**Calculated maximum shift of a host atom and defect formation energy of point defects in crystals that contain germanium**

The table lists 9 point defects in crystals that contain germanium with their maximum shift of a host atom and defect formation energy. We calculate all values with PET-OMat-S in UPET.

| crystal | crystal structure | defect | max. shift of a host atom (Å) | defect formation energy (eV) |
|---|---|---|---|---|
| CrGeTe3 | – | Te vacancy, sheet, cell of 29 atoms | 0.7 | 1.5 |
| Ge5Sn | P3m1 | H interstitial, cell of 25 atoms | 0.6 | 0.9 |
| Ge3C | P3m1 | H interstitial, cell of 37 atoms | 0.5 | 0.0 |
| Si3Ge | Pmn2_1 | Ge vacancy, +1.5% biaxial strain in the (001) plane, cell of 31 atoms | 0.4 | 3.7 |
| Ti4Co7Ge6 | Im-3m | Co-on-Ge antisite, cell of 34 atoms | 0.3 | 1.4 |
| GeSnO4 | Cmmm | H interstitial, cell of 25 atoms | 0.2 | 0.2 |
| PdPtGe | Pm | Pt vacancy (site 1 of 3), cell of 26 atoms | 0.1 | 0.6 |
| SiGe5N8 | Pm | Ge vacancy (site 2 of 5), cell of 27 atoms | 0.1 | 8.9 |
| SiGe2 | Imma | Si-on-Ge antisite (next to 2 Ge and 2 Si), cell of 30 atoms | 0.0 | 0.0 |

In this table the maximum shift of a host atom and the defect formation energy show no clear relation. Group the crystals. Those that contain silicon (3 of them) average 4.2 eV in defect formation energy. The remaining ones average 0.8 eV. The defects are neutral. Their energies are for atoms exchanged with the pure elements.